Below, the densities of states near the Fermi level of 13 crystals that contain silicon are shown. These values were obtained from optB88-vdW calculations in CP2K 2026.2. The crystal structures were relaxed beforehand with r2SCAN. This is a different method. Unlike the other columns, the mean atomic mass is taken from the formula. No calculation is needed for it.

```
crystal       structure  mean atomic mass (u)  DOS within 0.2 eV of the Fermi level (states/eV per atom)
TiSi2              Fddd                    35                                                      0.373
Ti2Si             P-62m                    41                                                      0.626
V3WSi2C2           P3m1                    52                                                      0.590
Si7Sn3            I-4m2                    55                                                      0.109
TaSiC2            P-4m2                    58                                                      0.240
W2MoSi3C3          I4mm                    65                                                      0.392
Cs4Si3S3           Fmm2                    71                                                      0.260
HfTi2WSi4          Pmm2                    71                                                      0.581
ZrMoSi             Fmmm                    72                                                      0.745
Mo2Si             P-62m                    73                                                      0.625
V3W2MoSi3          I4mm                    78                                                      0.687
Pd6Si2Ge          P-62m                    85                                                      0.234
CdPtSi     half-Heusler                   112                                                      0.431
```

At the top of the range in density of states near the Fermi level stands ZrMoSi, with 0.745 states/eV per atom. At the bottom stands Si7Sn3, with 0.109 states/eV per atom. A clear link between density of states near the Fermi level and mean atomic mass is not seen here.

A close pair in density of states near the Fermi level is formed by Ti2Si and Mo2Si, with 0.626 states/eV per atom and 0.625 states/eV per atom. In mean atomic mass they are clearly apart: 41 u and 73 u. If only the 4 crystals that contain molybdenum are taken, the mean density of states near the Fermi level is 0.612 states/eV per atom. For the others, the mean is 0.383 states/eV per atom.